We report the minimum direct gaps of 15 crystals of three elements, calculated at the PBE level with SIESTA 5.4.2. The geometries used here come from earlier relaxations with PBEsol. Unlike the other columns, the mean atomic mass follows from the composition.

| crystal | minimum direct gap (eV) | mean atomic mass (u) |
|---|---|---|
| Ga3AlAs4 (Pm) | 0.804 | 67.0 |
| Al4GeO8 (C2/m) | 3.910 | 23.7 |
| IrSbTe (Pca2_1) | 0.858 | 147.2 |
| AlIn3O6 (R3) | 1.869 | 46.7 |
| HfSnO4 (Cmmm) | 2.179 | 60.2 |
| LuNbO4 (I4_1/amd) | 3.969 | 55.3 |
| Ca2NCl (R-3m) | 2.405 | 32.4 |
| Ca3CdO4 (P4/mmm) | 2.220 | 37.1 |
| Al2In3P5 (R3m) | 1.414 | 55.3 |
| K4PdPt (R-3m) | 0.960 | 76.3 |
| NaBiS2 (Fdd2) | 1.028 | 74.0 |
| Si3Ge3N8 (R3) | 3.071 | 29.6 |
| La4Y2O9 (R3) | 4.117 | 58.5 |
| RbLiF2 (C2/c) | 6.549 | 32.6 |
| ScBiO3 (Cc) | 2.768 | 60.4 |

Crystals with a higher mean atomic mass tend to have a smaller minimum direct gap. La4Y2O9 and Ca2NCl go against this trend: La4Y2O9 has the higher mean atomic mass of the two (58.5 u against 32.4 u), yet its minimum direct gap is larger (4.117 eV against 2.405 eV). With almost equal mean atomic masses of 32.4 u and 32.6 u, Ca2NCl and RbLiF2 still differ clearly in minimum direct gap: 2.405 eV against 6.549 eV.